Values of outward shift of the neighbours, defect formation energy and maximum shift of a host atom in a set of zirconium vacancies

For 12 zirconium vacancies, the outward shift of the neighbours, defect formation energy and maximum shift of a host atom were calculated with SevenNet-0 using SevenNet, and the results are collected below.

```
crystal     crystal structure                                      defect  mean outward shift of neighbours (Å)  defect formation energy (eV)  max. shift of a host atom (Å)
ZrHfO4                 I4_1/a                Zr vacancy, cell of 23 atoms                                   0.3                         15.16                           0.57
Zr3TiO8                 I-42m  Zr vacancy (8-fold site), cell of 23 atoms                                   0.2                         15.60                           0.50
Zr2HfTiO8               P-42m                Zr vacancy, cell of 23 atoms                                   0.2                         15.55                           0.31
Zr2SiGeO8                 I-4  Zr vacancy (site 2 of 2), cell of 23 atoms                                   0.1                         15.99                           0.28
Zr3Hf2N5                 C2/m  Zr vacancy (site 1 of 2), cell of 29 atoms                                   0.1                          2.46                           0.11
ZrHf2CN2               I4/mmm                Zr vacancy, cell of 29 atoms                                   0.1                          4.49                           0.13
ZrTa4C5                  R-3m                Zr vacancy, cell of 39 atoms                                   0.1                          4.66                           0.06
Zr3HfTi2N6              P-3m1  Zr vacancy (site 1 of 2), cell of 47 atoms                                   0.1                          2.79                           0.09
ZrTi2N3                 P-3m1                Zr vacancy, cell of 23 atoms                                   0.0                          2.92                           0.09
ZrGa3                  I4/mmm                Zr vacancy, cell of 31 atoms                                  −0.1                          2.27                           0.14
ZrTi3Si4                   Pm                Zr vacancy, cell of 31 atoms                                  −0.1                          3.12                           0.15
ZrSi2                    Cmcm                Zr vacancy, cell of 53 atoms                                  −0.2                          1.69                           0.33
```

- The highest defect formation energy in the table belongs to the Zr vacancy in Zr2SiGeO8 (15.99 eV), the lowest defect formation energy to the Zr vacancy in ZrSi2 (1.69 eV).
- Crystals with a higher defect formation energy tend to have a larger outward shift of the neighbours as well.
- The trend does not hold for the Zr vacancy in Zr2SiGeO8 and the Zr vacancy in ZrHfO4, among others: the Zr vacancy in Zr2SiGeO8 has the higher defect formation energy of the two (15.99 eV against 15.16 eV) but a smaller outward shift of the neighbours (0.1 Å against 0.3 Å).
- The comparison of the Zr vacancy in ZrTi3Si4 with the Zr vacancy in Zr3Hf2N5 also runs against the tendency. The Zr vacancy in ZrTi3Si4 has a higher defect formation energy, 3.12 eV compared with 2.46 eV, while its outward shift of the neighbours, −0.1 Å, is smaller than that of the Zr vacancy in Zr3Hf2N5, 0.1 Å.
- Averaged over the 4 crystals that contain oxygen, the defect formation energy is 15.57 eV, against 3.05 eV for the rest.

The defects are neutral, and their energies refer to atoms exchanged with the pure elements.